## Data set of crystals that contain gallium with volume per atom and density

Listed below are the volume per atom and density of 15 crystals that contain gallium, as calculated with revTPSS in VASP. The column for mean atomic mass comes straight from the formula of each crystal, not from the calculations.

```
crystal,volume per atom (Å³),mean atomic mass (u),density (g/cm³)
GaIn2Sb3 (P3m1),33.0,110.8,5.581
GaIn2SbAs2 (Imm2),28.6,95.2,5.532
Ga5Hg (P-6m2),18.7,91.5,8.146
GaIn2As3 (P3m1),26.7,87.4,5.436
AlGa2Sb2As (P3m1),26.9,80.8,4.989
Al3GaB2Sb6 (P31m),25.2,75.2,4.964
MgGaInSe4 (R3m),25.8,75.0,4.831
Ga2TeS2 (I4_1md),25.7,66.2,4.281
GaIn2P3 (P3m1),24.0,65.4,4.522
GaAlAs2 (P3m1),22.9,61.6,4.471
GaAlAs2 (Pmn2_1),22.9,61.6,4.470
GaFe3 (Cu3Au type),11.7,59.3,8.423
Ga2AsN (P3m1),16.7,57.1,5.663
GaIn2N3 (P3m1),14.4,56.9,6.557
AlGaF6 (R-3),11.3,26.3,3.862
```

On the whole, mean atomic mass follows volume per atom: where the volume per atom is larger, the mean atomic mass tends to be higher. Not every pair follows this. Ga2TeS2 has a larger volume per atom than Ga5Hg, 25.7 Å³ against 18.7 Å³, yet its mean atomic mass is lower: 66.2 u against 91.5 u. The largest volume per atom in the table belongs to GaIn2Sb3, at 33.0 Å³, and the smallest to AlGaF6, at 11.3 Å³.